**Minimum direct gaps of crystals of space group P4/mmm**

Below are the calculated minimum direct gaps of 7 crystals of space group P4/mmm. The calculations used PW91 as implemented in FLEUR. Structural relaxation was carried out in advance with r2SCAN, and the values were calculated for those structures. The mean atomic mass is not a result of the calculations, but follows directly from the chemical formula.

```
crystal    mean atomic mass (u)  minimum direct gap (eV)
BaSrHf2O6                  67.8                    3.890
BaZr2PbO6                  62.3                    3.460
Mg2ZnCdO4                  36.3                    2.357
Ba2ScNbO6                  50.9                    0.771
HfPbSO2                    89.9                    1.502
BaSn2PbO6                  67.8                    1.847
BaHfSO2                    76.0                    2.437
```

Of all the entries, BaSrHf2O6 reaches the largest minimum direct gap and Ba2ScNbO6 the smallest, with 3.890 eV and 0.771 eV respectively. In this table, minimum direct gap and mean atomic mass show no clear relation to each other.